**Calculated minimum direct gap, electron affinity and ionisation energy of single layers that contain tellurium**

Please find below the minimum direct gap, electron affinity and ionisation energy of 9 single layers that contain tellurium, which I calculated with rVV10 in Quantum ESPRESSO.

```
crystal      minimum direct gap (eV)  electron affinity (eV)  ionisation energy (eV)
WTe2                           1.010                   3.760                     4.8
WMoTe4                         1.020                   3.940                     5.0
GeBi2Te4                       1.115                   4.387                     5.3
SnSb2Te4                       0.855                   4.480                     5.1
GeSnBi4Te8                     0.968                   4.513                     5.2
PbBi2Te4                       1.207                   4.561                     5.5
PbAs2Te2Se2                    0.951                   4.585                     5.2
Sc2TeSe2                       1.319                   4.738                     5.7
YSiTe3                         1.053                   4.778                     5.7
```

The minimum direct gap is largest for Sc2TeSe2 and smallest for SnSb2Te4, at 1.319 eV and 0.855 eV. The ionisation energy and the minimum direct gap tend to rise together: crystals with a higher ionisation energy mostly show a larger minimum direct gap. This does not hold for PbAs2Te2Se2 and WMoTe4. The ionisation energy of PbAs2Te2Se2 is higher, at 5.2 eV against 5.0 eV, but its minimum direct gap is smaller, at 0.951 eV against 1.020 eV.